The following table summarizes calculated lattice parameter a and density for 7 crystals of space group Pm-3m. The calculations employed RPBE+D3 as implemented in GPAW. The mean atomic mass is fixed by the chemical formula and therefore does not depend on the calculations.

```
crystal,a (Å),density (g/cm³),mean atomic mass (u)
Sn,3.08,6.8,118.7
Te,3.17,6.7,127.6
LaB6,4.15,4.7,29.1
As,2.72,6.2,74.9
Bi,3.25,10.1,209.0
BaB6,4.28,4.3,28.9
Sb,3.08,6.9,121.8
```

A higher density is, for the most part, accompanied by a higher mean atomic mass. A counterexample is given by Sn and Te. With a density of 6.8 g/cm³, Sn exceeds Te (6.7 g/cm³) in this respect, but its mean atomic mass, 118.7 u, is lower than the 127.6 u found for Te. Among the crystals considered, Bi has the highest density (10.1 g/cm³), while BaB6 has the lowest (4.3 g/cm³).